We consider 13 films that contain cadmium. Their surface energy and minimum direct gap were calculated with VASP at the PBE level and are listed below.

```
crystal	crystal structure	film	surface energy (J/m²)	minimum direct gap (eV)
ZnCd3Te2Se2(11-20)	P3m1	8.9 Å	0.11	1.509
Zn3Cd2Te2S3(11-20)	R3m	8.4 Å	0.12	1.498
CdTe(10-10)	wurtzite	4.0 Å	0.16	1.696
Cd2TeSe(11-20)	P3m1	9.1 Å	0.17	1.467
Mg2BeCd2Te5(11-20)	R3m	6.8 Å	0.23	1.899
MgZn2CdTe4(010)	Cm	11.2 Å	0.24	1.644
ZnCdSe2(11-20)	R3m	12.6 Å	0.24	1.315
CdZnS2(10-10)	P6_3mc	3.5 Å	0.24	2.017
ZnCdTeSe(11-20)	R3m	10.9 Å	0.25	1.301
CdSe(110)	zinc blende	8.7 Å	0.26	1.358
Zn2Cd3Se3S2(010)	Cm	8.3 Å	0.29	1.645
Zn2CdSe3(010)	Imm2	6.2 Å	0.32	1.687
Cd5Se2S3(11-20)	R3m	6.4 Å	0.33	1.621
```

The largest minimum direct gap is found for CdZnS2(10-10) and the smallest for ZnCdTeSe(11-20). The minimum direct gap does not follow the surface energy in any evident way here.